Computed band gaps for selected crystals of space group Pm

The values in the table were not taken from experiment but calculated with HSE06@PBE in GPAW 26.7.0: they gave the band gaps of 15 crystals of space group Pm. The calculations started from structures that had been relaxed with rev-vdW-DF2. The mean atomic mass in the table was not a result of the calculations but followed directly from the formula.

| crystal | band gap (eV) | mean atomic mass (u) |
|---|---|---|
| Pb8Te2Se3S3 | 0.55 | 140.4 |
| Ge2Pb2TeSe3 | 0.56 | 115.5 |
| Ge8Te2Se3S3 | 0.66 | 73.1 |
| Sn8Te2Se3S3 | 0.71 | 96.1 |
| Ge4TeSe3 | 0.83 | 81.9 |
| Mo4Te5S3 | 1.02 | 93.2 |
| WMoTe3S | 1.02 | 115.8 |
| W4Te7S | 1.04 | 138.4 |
| Ge7SnSe6S2 | 1.07 | 72.8 |
| W2Mo2Te7Se | 1.15 | 127.6 |
| Mo4Te2Se3S3 | 1.16 | 81.0 |
| W4Te7Se | 1.16 | 142.3 |
| W4Te5Se3 | 1.17 | 134.2 |
| Mg2CdSnO4 | 1.27 | 43.0 |
| Mo4Se5S3 | 1.27 | 72.9 |

Along the series Ge8Te2Se3S3 0.66 eV, Sn8Te2Se3S3 0.71 eV, Pb8Te2Se3S3 0.55 eV, where one element moved down its group, the band gap showed no steady trend. We found no clear connection between mean atomic mass and band gap among these crystals. Averaged over the 12 crystals that contain tellurium, the band gap was 0.92 eV. The remaining crystals averaged 1.20 eV.